We calculated the Fermi velocity and density of states near the Fermi level for 9 crystals that contain sodium with PBEsol in FLEUR, and the results are listed below. One column is different from the rest: the mean atomic mass follows from the formula and is not a calculated result.

```
crystal   structure  mean Fermi velocity (×10⁵ m/s)  mean atomic mass (u)  DOS within 0.2 eV of the Fermi level (states/eV per atom)
Na3In        I4/mmm                             5.8                  45.9                                                      0.546
Na2CdPb       F-43m                             7.4                  91.4                                                      0.184
Na2InPb       F-43m                             6.5                  92.0                                                      0.620
NaSi      CsCl type                            11.3                  25.5                                                      0.402
NaHg3    Cu3Au type                             9.8                 156.2                                                      0.317
Na2LiPb       F-43m                             5.5                  65.0                                                      0.520
NaZn2        P6/mmm                            10.1                  51.2                                                      0.310
NaLi2Pb     Heusler                             6.5                  61.0                                                      0.420
Na3Hg         Fm-3m                             8.0                  67.4                                                      0.414
```

The Fermi velocity runs from 5.5 ×10⁵ m/s for Na2LiPb up to 11.3 ×10⁵ m/s for NaSi. There is a tendency here: a higher Fermi velocity usually goes along with a lower density of states near the Fermi level. NaSi and Na2CdPb go against this. With 11.3 ×10⁵ m/s, NaSi has the higher Fermi velocity (for Na2CdPb it is 7.4 ×10⁵ m/s), but the density of states near the Fermi level of NaSi, 0.402 states/eV per atom, is higher than that of Na2CdPb, 0.184 states/eV per atom. A further exception shows up when we compare Na2InPb with Na2LiPb. Even though Na2InPb has the higher Fermi velocity of the two (6.5 ×10⁵ m/s versus 5.5 ×10⁵ m/s), the density of states near the Fermi level of Na2InPb is higher, with 0.620 states/eV per atom while Na2LiPb reaches 0.520 states/eV per atom. On average, the Fermi velocity is 6.5 ×10⁵ m/s for the 4 crystals that contain lead and 9.0 ×10⁵ m/s for the remaining ones.